## Lattice parameter c and lattice parameter b computed for a set of crystals of space group Pbcm that contain nitrogen

Below are calculated lattice parameter c and lattice parameter b for 7 crystals of space group Pbcm that contain nitrogen. The method throughout is PBEsol, and the code is VASP 6.6.1. Whether all of these crystals can be made is not something these calculations reveal. Some of them exist only on paper.

```
crystal  c (Å)   b (Å)
CsCSN    8.436  7.0027
KTeCN    7.935  6.8564
RbCSN    7.915  6.7685
KSeCN    7.663  6.6975
KCSN     7.495  6.5699
KCNO     6.980  6.0775
NaCSN    6.684  5.6478
```

No crystal in the table has a lattice parameter c above that of CsCSN (8.436 Å) or below that of NaCSN (6.684 Å). Every crystal holds the same rank in lattice parameter c as it does in lattice parameter b. Each step down the group in NaCSN 6.684 Å, KCSN 7.495 Å, RbCSN 7.915 Å, CsCSN 8.436 Å brings a higher value of the lattice parameter c.